The table lists maximum atomic spin moment and density of states near the Fermi level for 13 crystals of four elements, calculated with WC in GPAW. The calculations use structures relaxed earlier with r2SCAN. Unlike the other values, the mean atomic mass is not computed. It is derived from the formula.

```
crystal,max. spin moment of an atom (μB),mean atomic mass (u),DOS within 0.2 eV of the Fermi level (states/eV per atom)
Ba2NbFeO6 (P4/mmm),3.420,51.9,0.3
Sr2TaRuO6 (P4/mmm),0.730,55.3,0.3
NbFePb2O6 (P4/mmm),3.295,65.9,0.3
CaFeSbF (P4/nmm),2.461,59.2,0.3
MnCu3Se2S2 (Cmm2),2.141,58.5,0.3
FeCu3Se2S2 (Cmm2),2.528,58.6,0.4
LaTiAl2O6 (P-3m1),0.787,33.7,0.4
SrYFe2O5 (P4/mmm),3.099,40.9,0.4
SrLuFe2O5 (P4/mmm),3.045,50.5,0.4
SrCaRu2O6 (P4/mmm),1.199,42.6,0.5
CoCu2GeTe4 (I-42m),1.751,96.1,0.6
Mg2Co3Pt3C2 (P-4m2),1.249,83.5,0.7
MnFeCo2Ni4 (Pmm2),3.022,57.9,1.0
```

- Maximum atomic spin moment: maximum 3.420 μB (Ba2NbFeO6), minimum 0.730 μB (Sr2TaRuO6).
- In this table, density of states near the Fermi level does not follow maximum atomic spin moment in any clear way.
- Of the crystals listed, 7 contain iron. Their mean maximum atomic spin moment is 2.981 μB, against 1.310 μB for the others.
- SrLuFe2O5 and MnFeCo2Ni4 have nearly the same maximum atomic spin moment (3.045 μB and 3.022 μB) but clearly different densities of states near the Fermi level (0.4 states/eV per atom and 1.0 states/eV per atom).